## Electron affinity, ionisation energy and minimum direct gap across a set of films with (100) faces

Below are the electron affinity, ionisation energy and minimum direct gap of 17 films with (100) faces. All values were calculated with PBE+D3 using CP2K 2026.2. The crystal structures were relaxed beforehand with PBEsol.

```
crystal,crystal structure,film,electron affinity (eV),ionisation energy (eV),minimum direct gap (eV)
Ga2O3(100),C2/m,6.0 Å,4.837,7.1,2.26
GaIn2As3(100),Imm2,6.3 Å,4.530,4.9,0.82
Li2GeO3(100),Cmc2_1,14.4 Å,2.582,6.3,3.79
GeO2(100),rutile,6.6 Å,6.143,8.4,2.37
BaLiGaP2(100),I-4m2,4.0 Å,2.643,3.6,1.01
BaPbO3(100),I4/mcm,6.0 Å,4.677,5.5,0.86
AlGaInAs3(100),Imm2,8.2 Å,4.012,5.0,1.16
SiGeO4(100),Pmn2_1,8.3 Å,5.673,6.8,1.14
SiO2(100),I4_1/amd,3.5 Å,3.058,8.0,5.15
LaBiSe2O(100),P4/nmm,4.1 Å,4.272,5.3,1.02
KCu3S2(100),C2/m,13.2 Å,3.095,3.3,0.41
KHS(100),P2_1/m,8.4 Å,1.396,4.4,2.99
HgTe(100),zinc blende,11.5 Å,4.086,4.8,0.70
Al2O3(100),C2/m,11.5 Å,2.717,7.1,4.48
Al5As2P3(100),Imm2,3.9 Å,3.894,6.1,2.24
MgSiN2(100),Pna2_1,7.9 Å,2.669,4.9,2.29
AlGaO3(100),C2/m,11.7 Å,3.710,6.9,3.15
```

The ionisation energy is highest for GeO2(100) and lowest for KCu3S2(100), with values of 8.4 eV and 3.3 eV. Where the minimum direct gap is larger, the ionisation energy is usually higher too. A case that breaks the pattern is KHS(100) next to BaPbO3(100). Its minimum direct gap is larger, 2.99 eV compared with 0.86 eV, and still its ionisation energy is lower, 4.4 eV compared with 5.5 eV.